Sheets that contain selenium, band gap, layer spacing and energy above the bulk from calculation

For 10 sheets that contain selenium, band gap, layer spacing and energy above the bulk were computed at the rVV10 level using the unnamed plane-wave code and are summarized in the table.

| crystal | form | band gap (eV) | layer spacing (Å) | energy above the bulk (J/m²) |
|---|---|---|---|---|
| TiSe2 | 3 layers | 0.0 | 6.2819 | 0.409 |
| TaNbPdSe6 | 2 layers | 0.0 | 6.2803 | 0.453 |
| TaMo3Se8 | 2 layers | 0.0 | 6.4594 | 0.504 |
| Hf2TiSe4S2 | 2 layers | 0.2 | 6.0695 | 0.412 |
| HfSe2 | 4 layers | 0.4 | 6.3292 | 0.376 |
| Ga2TeSe | 2 layers | 0.6 | 8.1777 | 0.345 |
| GaIn5Se6 | 2 layers | 0.7 | 8.3428 | 0.331 |
| InSe | 2 layers | 0.8 | 8.4644 | 0.317 |
| BiSe2 | 2 layers | 0.8 | 4.9680 | 0.589 |
| Al2Se5 | 4 layers | 1.2 | 6.2896 | 0.362 |

Among the listed crystals, energy above the bulk is highest for BiSe2 (0.589 J/m²) and lowest for InSe (0.317 J/m²). The data show a general trend of energy above the bulk falling with increasing layer spacing. Compared with TiSe2, TaMo3Se8 has a larger layer spacing (6.4594 Å against 6.2819 Å), while its energy above the bulk is higher (0.504 J/m² against 0.409 J/m²).